Calculated with vdW-DF in SIESTA, the band gaps of 10 crystals of space group C2/m are collected in the table below. The crystal structures were relaxed beforehand with r2SCAN. No calculation enters the mean atomic mass, which the formula alone fixes.

```
crystal    mean atomic mass (u)  band gap (eV)
Ni3Sn2Bi2                 118.8          0.000
SiGe4                      63.7          0.525
SiGe3                      61.5          0.490
Si2Ge                      42.9          0.664
Sc5InN6                    35.3          0.517
WP2                        81.9          0.000
VP2                        37.6          0.000
Ta3Nb2C5                   78.9          0.000
Zr4Hf3N7                   71.3          0.000
Li2GaInO4                  32.8          3.091
```

Where the band gap is larger, the mean atomic mass is usually lower. The tendency fails for SiGe4 and VP2. Although SiGe4 has the larger band gap, 0.525 eV against 0.000 eV, its mean atomic mass of 63.7 u is higher than the 37.6 u of VP2.